Table of distance to the site's neighbours, change in volume per atom and substitution energy for point defects in crystals that contain arsenic

The table lists the distance to the site's neighbours, change in volume per atom and substitution energy of 10 point defects in crystals that contain arsenic. All values were calculated with PET-OMat-S in UPET.

| crystal | crystal structure | defect | mean distance to neighbours (Å) | change in volume (%) | substitution energy (eV) |
|---|---|---|---|---|---|
| Ga3Sb2As | P3m1 | Ge-doped, cell of 24 atoms | 2.5044 | -0.287 | 0.606 |
| CaMnBiAs | I4/mmm | Fe-doped, +3% biaxial strain in the (001) plane, cell of 40 atoms | 2.4503 | -0.220 | 0.188 |
| Ga2InAs3 | Cmc2_1 | Si-doped, cell of 24 atoms | 2.4463 | -0.055 | 0.970 |
| Ga2SbAs | P-4m2 | Be-doped, cell of 32 atoms | 2.3957 | -2.102 | 0.419 |
| Nb6AsP5 | Cm | Zr-doped, cell of 36 atoms | 2.6288 | 0.740 | -0.517 |
| AlInAsP | Pm | Sn-doped, cell of 24 atoms | 2.7026 | 2.228 | 1.787 |
| Ga3In3As5P | R3 | Si-doped, cell of 48 atoms | 2.4163 | -1.187 | 0.318 |
| Ga6Sb5As | Pmm2 | Zn-doped, cell of 24 atoms | 2.6417 | -0.553 | 0.281 |
| Hf4BiAsP2 | P-6m2 | Y-doped, cell of 32 atoms | 2.6681 | 1.220 | -0.657 |
| TiAs | NiAs type | Fe-doped, −0.8% biaxial strain in the (0001) plane, cell of 36 atoms | 2.5463 | -0.899 | 1.969 |

Crystals with a larger distance to the site's neighbours tend to have a larger change in volume per atom as well. Zn-doped Ga6Sb5As and Si-doped Ga2InAs3 go against this. Although Zn-doped Ga6Sb5As has the larger distance to the site's neighbours of the two (2.6417 Å and 2.4463 Å), its change in volume per atom of -0.553 % is smaller than the -0.055 % of Si-doped Ga2InAs3. The tendency also fails for Fe-doped TiAs and Fe-doped CaMnBiAs. With 2.5463 Å against 2.4503 Å, Fe-doped TiAs has the larger distance to the site's neighbours, but its change in volume per atom is smaller: -0.899 % compared with -0.220 % for Fe-doped CaMnBiAs. The 5 crystals that contain gallium have a mean change in volume per atom of -0.837 %. For the others, the mean is 0.614 %. Among these crystals, Sn-doped AlInAsP has the largest change in volume per atom (2.228 %) and Be-doped Ga2SbAs the smallest change in volume per atom (-2.102 %). These energies are for neutral defects. The pure elements serve as the source and sink of atoms.